## A table of lattice parameter a, density and Fermi velocity for crystals of the CsCl type

Each of the 8 crystals of the CsCl type in this table has its lattice parameter a, density and Fermi velocity from a rev-vdW-DF2 calculation run in VASP 6.6.1.

| crystal | a (Å) | density (g/cm³) | mean Fermi velocity (×10⁵ m/s) |
|---|---|---|---|
| NbRu | 3.16 | 10.252 | 3.341 |
| FePd | 3.02 | 9.764 | 2.739 |
| LaCd | 3.90 | 7.039 | 3.146 |
| FePt | 3.03 | 14.908 | 3.048 |
| BiI | 4.01 | 8.621 | 7.463 |
| FeNi | 2.83 | 8.435 | 2.378 |
| LaAl | 3.79 | 5.079 | 4.353 |
| ThLa | 4.05 | 9.305 | 3.426 |

FeNi has the smallest lattice parameter a in the set, 2.83 Å, while that of ThLa is the largest, at 4.05 Å. A larger lattice parameter a generally goes with a higher Fermi velocity here, although individual crystals may not follow it.

LaCd and NbRu do not fit the pattern. The lattice parameter a of LaCd, 3.90 Å, is larger than that of NbRu, 3.16 Å, but its Fermi velocity is lower: 3.146 ×10⁵ m/s versus 3.341 ×10⁵ m/s. Averaged over the 3 crystals that contain iron, the lattice parameter a comes to 2.96 Å. For the others it is 3.78 Å. Down a group, the lattice parameter a grows at each step in this series: FeNi 2.83 Å, FePd 3.02 Å, FePt 3.03 Å. Similar lattice parameters a, 4.01 Å for BiI and 4.05 Å for ThLa, go here with clearly different Fermi velocities, 7.463 ×10⁵ m/s and 3.426 ×10⁵ m/s.